Computed values for crystals of space group P2/m: density and net spin moment per atom

The table lists the density and net spin moment per atom of 8 crystals of space group P2/m. The values were calculated with PBE+D3(BJ) in VASP.

```
crystal    density (g/cm³)  net moment per atom (μB)
VGaSe2S2               4.9                     0.064
VInSe4                 6.0                     0.068
VSbTe2Se2              6.4                     0.000
VGaTe4                 6.8                     0.000
NbVSn2Te8              7.0                     0.154
VPtTe4                 8.5                     0.272
VPt3Se8                8.8                     0.126
VPt3Te8                9.4                     0.175
```

VPt3Te8 has the highest density in the table (9.4 g/cm³). The lowest belongs to VGaSe2S2 (4.9 g/cm³). The density and the net spin moment per atom tend to rise together. A higher density usually goes with a larger net spin moment per atom. VGaTe4 and VInSe4 are an exception. VGaTe4 has the higher density (6.8 g/cm³ against 6.0 g/cm³). Yet its net spin moment per atom is smaller, at 0.000 μB against 0.068 μB.